This table brings together the Debye temperature, linear thermal expansion coefficient at 300 K and Grüneisen parameter of 8 crystals that contain copper. The numbers come from calculations with PET-OMAD-S in UPET.

```
crystal                elastic Debye temperature (K)  linear thermal expansion at 300 K (×10⁻⁶/K)  Grüneisen parameter at 300 K
AlCuTe2 (I-42d)                                  223                                          6.8                          0.80
YInCu2 (Heusler)                                 278                                         17.4                          2.05
YScCu2 (Heusler)                                 283                                         13.7                          1.51
Cu3Ir (Cu3Au type)                               323                                         12.6                          2.28
ScCuSn (half-Heusler)                            353                                         13.3                          1.62
Al2Cu (I4/mcm)                                   385                                         18.2                          2.09
AlCu3Rh2O6 (C2/m)                                442                                          4.7                          0.83
Ti4Al3Cu (I4/mmm)                                461                                         13.2                          1.90
```

We see no clear connection between the Debye temperature and the Grüneisen parameter across these crystals. The Debye temperature spans from 223 K for AlCuTe2 up to 461 K for Ti4Al3Cu.